I calculated the density, volume per atom and formation energy of 9 crystals of three elements with SOGGA, using VASP, and collected the results in the following table. The mean atomic mass followed from the formula and was therefore not one of the calculated results.

| crystal | structure | density (g/cm³) | mean atomic mass (u) | volume per atom (Å³) | formation energy (eV/atom) |
|---|---|---|---|---|---|
| CaCdO2 | P4/nmm | 5.80 | 46.12 | 13.21 | −2.028 |
| ZnCuTe2 | P3m1 | 6.23 | 96.03 | 25.60 | −0.120 |
| WSi3O8 | Immm | 6.28 | 33.01 | 8.73 | −2.382 |
| Al4GaCo5 | P4/mmm | 6.98 | 47.23 | 11.23 | −0.574 |
| CaCuBi | P6_3/mmc | 7.30 | 104.20 | 23.70 | −0.466 |
| TiNiGe | P-62m | 7.40 | 59.73 | 13.40 | −0.753 |
| CaCuBi | P6_3mc | 7.63 | 104.20 | 22.69 | −0.479 |
| TiPdGe | P-62m | 8.31 | 75.64 | 15.11 | −0.784 |
| Hf5TiSi4 | P4/m | 10.23 | 105.27 | 17.09 | −0.917 |

At the top end, the volume per atom of ZnCuTe2 was 25.60 Å³. At the bottom end was WSi3O8, with a volume per atom of 8.73 Å³. I found that a higher mean atomic mass usually went together with a larger volume per atom. This did not hold for Hf5TiSi4 and ZnCuTe2. The mean atomic mass of Hf5TiSi4 was higher, 105.27 u against 96.03 u, yet its volume per atom was smaller, 17.09 Å³ against 25.60 Å³. The mean volume per atom was 24.00 Å³ for the 3 crystals that contain copper and 13.13 Å³ for the remaining ones.